Calculated minimum direct gap and effective electron mass for crystals of three elements

This table covers 10 crystals of three elements. Their minimum direct gap and effective electron mass were calculated in VASP at the PBEsol level.

| crystal | minimum direct gap (eV) | electron mass (mₑ) |
|---|---|---|
| Y2In3N5 (R-3m) | 1.311 | 0.152 |
| SnCO4 (C2/m) | 1.390 | 0.496 |
| ScInN2 (Pna2_1) | 2.199 | 0.487 |
| Ga2HgSe4 (I-4) | 0.916 | 0.101 |
| MgPbS2 (R3m) | 1.674 | 0.528 |
| SnSiO4 (P6_3) | 3.114 | 0.581 |
| Al4Sb3As (Amm2) | 0.430 | 0.108 |
| Cd5Te4Se (I-4) | 0.579 | 0.051 |
| ZnCd7Te8 (P3m1) | 0.652 | 0.063 |
| AlGa5N6 (P31m) | 2.263 | 0.200 |

Crystals with a larger minimum direct gap tend to have a larger effective electron mass as well. ZnCd7Te8 runs against this trend: its minimum direct gap is larger than that of Al4Sb3As (0.652 eV against 0.430 eV), yet its effective electron mass, at 0.063 mₑ, is smaller than the 0.108 mₑ of Al4Sb3As.